### Point defects in crystals that contain iridium compared by substitution energy and change in volume per atom

Here you will find 9 point defects in crystals that contain iridium, each with its substitution energy and change in volume per atom as calculated in VASP 6.6.1 at the r2SCAN level.

```
crystal     crystal structure                      defect  substitution energy (eV)  change in volume (%)
IrRuO4                P-42_1m  Bi-doped, cell of 24 atoms                     1.741                  4.53
LiBeCuIr                F-43m  Ag-doped, cell of 32 atoms                     0.504                  1.65
Ir2P             antifluorite  As-doped, cell of 24 atoms                     1.336                  1.27
Be2AlGaIr4               R-3m  Ge-doped, cell of 32 atoms                     1.318                  0.21
IrRu5                     R32  Cu-doped, cell of 24 atoms                     1.246                 -0.58
Li2GaIr                 F-43m  Si-doped, cell of 32 atoms                    -0.561                 -0.60
YIr2              cubic Laves  Sc-doped, cell of 24 atoms                     0.258                 -0.82
YIr2Si2                P4/nmm  Zr-doped, cell of 30 atoms                     0.711                 -0.85
CuIrGeS4                 Imma  Si-doped, cell of 28 atoms                    -0.833                 -1.11
```

The highest substitution energy belongs to Bi-doped IrRuO4, and the lowest to Si-doped CuIrGeS4. In general, where the change in volume per atom is larger, the substitution energy is higher too, with some exceptions. It does not hold for Ag-doped LiBeCuIr and Ge-doped Be2AlGaIr4. Here the crystal with the larger change in volume per atom, Ag-doped LiBeCuIr (1.65 % against 0.21 %), is also the one whose substitution energy is lower (0.504 eV against 1.318 eV).

The defect energies are for neutral defects and for atoms exchanged with the pure elements.